# Calculated net spin moment per atom, work function and density of states near the Fermi level of films with (110) faces

For 15 films with (110) faces, the net spin moment per atom, work function and density of states near the Fermi level were calculated with r2SCAN+rVV10, using VASP. The results are given in the following table. The crystal structures had been relaxed beforehand with PBEsol.

| crystal | crystal structure | film | net moment per atom (μB) | work function (eV) | DOS within 0.2 eV of the Fermi level (states/eV per atom) |
|---|---|---|---|---|---|
| MnNi2Sn(110) | Heusler | 4.2 Å | 1.3 | 4.46 | 0.65 |
| TiFeRu2(110) | – | 9 Å, Fe at the surface | 1.0 | 4.64 | 0.59 |
| FeW3(110) | Fm-3m | 8.7 Å | 0.5 | 4.94 | 0.85 |
| MnFeCoNi(110) | Pmm2 | 4.0 Å | 2.3 | 4.53 | 0.70 |
| MnFeNi(110) | I4mm | 5.2 Å | 2.5 | 4.42 | 0.65 |
| AlCoCuW(110) | P4mm | 3.9 Å | 0.3 | 4.48 | 0.64 |
| VNi2RuSi4(110) | – | 8 Å, V at the surface | 0.2 | 4.53 | 0.38 |
| TiNi2W(110) | P4/mmm | 3.7 Å | 0.0 | 4.17 | 1.08 |
| FeCoB(110) | Fmmm | 7.1 Å | 1.2 | 4.34 | 0.60 |
| FeNi(110) | P4/mmm | 3.5 Å | 1.9 | 4.63 | 0.90 |
| GdC2(110) | I4/mmm | 5.2 Å | 2.3 | 2.45 | 0.27 |
| MnNi2Sb(110) | Heusler | 4.2 Å | 1.3 | 4.38 | 0.61 |
| MnRh(110) | CsCl type | 12.7 Å | 2.2 | 4.52 | 0.83 |
| MnCdCoSi(110) | P4mm | 7.8 Å | 0.9 | 4.56 | 0.62 |
| MnCo2Sb(110) | Heusler | 8.4 Å | 1.5 | 4.47 | 0.49 |

The net spin moment per atom was largest for MnFeNi(110), at 2.5 μB, and smallest for TiNi2W(110), at 0.0 μB. Ordering the crystals by net spin moment per atom did not bring their work function into any evident pattern. Among the crystals in the table, 3 contain tungsten. Their mean net spin moment per atom was 0.3 μB, while that of the others was 1.6 μB.